Crystals that contain barium: mean nearest-neighbour distance, minimum optical phonon frequency and elastic constant C33 from calculation

Each of the 11 crystals that contain barium in this table has its mean nearest-neighbour distance, minimum optical phonon frequency and elastic constant C33 from an LDA calculation run in SIESTA 5.4.2.

\begin{tabular}{lrrr}
\hline
crystal & mean nearest-neighbour distance (Å) & min. optical phonon at Γ (cm⁻¹) & C33 (GPa) \\
\hline
BaSrH4 (P4/mmm) & 2.55 & 95.2 & 69 \\
BaNa2S2 (P-3m1) & 2.85 & 113.5 & 65 \\
Ba2ZrSnO6 (P4/mmm) & 2.23 & 94.4 & 333 \\
BaSrW2O8 (I-4) & 1.92 & 57.7 & 100 \\
BaZrN2 (R-3m) & 2.39 & 68.9 & 364 \\
BaSrNb2O6 (P4/mmm) & 2.17 & 88.5 & 416 \\
BaInP (P6\_3/mmc) & 2.93 & -67.3 & 61 \\
BaNiAgP2 (I-4m2) & 2.58 & 73.8 & 58 \\
Ba2TaPO6 (P4/mmm) & 2.14 & -645.3 & 190 \\
BaPb2P2 (P-3m1) & 2.87 & 57.9 & 53 \\
K2BaS2 (P-3m1) & 3.04 & 93.5 & 43 \\
\hline
\end{tabular}

Sorting the table by elastic constant C33 reveals a broad trend: crystals with a higher elastic constant C33 mostly have a smaller mean nearest-neighbour distance. BaZrN2 and BaSrW2O8 do not fit the pattern. The elastic constant C33 of BaZrN2, 364 GPa, is higher than that of BaSrW2O8, 100 GPa, but its mean nearest-neighbour distance is larger: 2.39 Å versus 1.92 Å. Averaged over the 4 crystals that contain oxygen, the elastic constant C33 comes to 260 GPa. For the others it is 102 GPa.

Where the table lists a frequency below zero, the frequency is in fact imaginary. The structure in this form is therefore not stable.